## Films with (110) faces: ionisation energy and minimum direct gap

For 11 films with (110) faces I computed the ionisation energy and minimum direct gap with PBEsol in GPAW, and the results are collected in the table below.

```json
[
  {"crystal": "C(110)", "crystal structure": "diamond", "film": "16.4 Å, H-capped", "ionisation energy (eV)": 2.96, "minimum direct gap (eV)": 2.0},
  {"crystal": "LaSO(110)", "crystal structure": "Cmce", "film": "8.0 Å", "ionisation energy (eV)": 3.65, "minimum direct gap (eV)": 2.0},
  {"crystal": "LiH(110)", "crystal structure": "rock salt", "film": "12.6 Å", "ionisation energy (eV)": 4.19, "minimum direct gap (eV)": 2.7},
  {"crystal": "Pb4Se3S(110)", "crystal structure": "P4/mmm", "film": "9.1 Å", "ionisation energy (eV)": 4.39, "minimum direct gap (eV)": 0.6},
  {"crystal": "SiGe(110)", "crystal structure": "zinc blende", "film": "15.7 Å, H-capped", "ionisation energy (eV)": 4.41, "minimum direct gap (eV)": 0.8},
  {"crystal": "SiGe2Sn(110)", "crystal structure": "I-42d", "film": "8.2 Å, H-capped", "ionisation energy (eV)": 4.53, "minimum direct gap (eV)": 1.1},
  {"crystal": "CaHF(110)", "crystal structure": "half-Heusler", "film": "9.5 Å", "ionisation energy (eV)": 4.77, "minimum direct gap (eV)": 4.3},
  {"crystal": "Cu4SeO(110)", "crystal structure": "P-43m", "film": "13.2 Å", "ionisation energy (eV)": 5.14, "minimum direct gap (eV)": 0.4},
  {"crystal": "BP(110)", "crystal structure": "zinc blende", "film": "9.6 Å", "ionisation energy (eV)": 5.57, "minimum direct gap (eV)": 1.4},
  {"crystal": "GaAgSe2(110)", "crystal structure": "I-42d", "film": "8.4 Å", "ionisation energy (eV)": 5.68, "minimum direct gap (eV)": 1.4},
  {"crystal": "TlBr(110)", "crystal structure": "rock salt", "film": "4.6 Å", "ionisation energy (eV)": 5.74, "minimum direct gap (eV)": 3.4}
]
```

The minimum direct gap is largest for CaHF(110), at 4.3 eV, and smallest for Cu4SeO(110), at 0.4 eV. There is no obvious connection between the minimum direct gap and the ionisation energy across these crystals. Averaged over the 3 entries that contain selenium, the minimum direct gap is 0.8 eV, while the remaining crystals average 2.2 eV.